# Table of bulk modulus and Young's modulus for crystals that contain selenium

Calculations with MACE-MPA-0 in MACE 0.3.16 gave the bulk modulus and Young's modulus listed here for 9 crystals that contain selenium.

| crystal | bulk modulus (GPa) | Young's modulus (GPa) |
|---|---|---|
| Ta3Se2S2 (Cm) | 110 | 151.37 |
| IrMoTe2Se2 (P2/m) | 96 | 110.52 |
| Mg2Zn2SeS3 (P3m1) | 59 | 63.41 |
| Ga2SiSe (I-42d) | 54 | 60.65 |
| Mg3Zn2CdSe6 (P31m) | 47 | 49.59 |
| MgHg5Se3S3 (Pm) | 44 | 38.35 |
| MgCd2HgSe4 (Pmm2) | 40 | 37.35 |
| Sc3CuSe2S3 (P-62m) | 43 | 23.57 |
| TlAgSe2 (P3m1) | 38 | 22.54 |

Crystals with a higher Young's modulus mostly had a higher bulk modulus as well. One exception was MgCd2HgSe4: its Young's modulus was higher than that of Sc3CuSe2S3 (37.35 GPa against 23.57 GPa), yet its bulk modulus was lower (40 GPa against 43 GPa).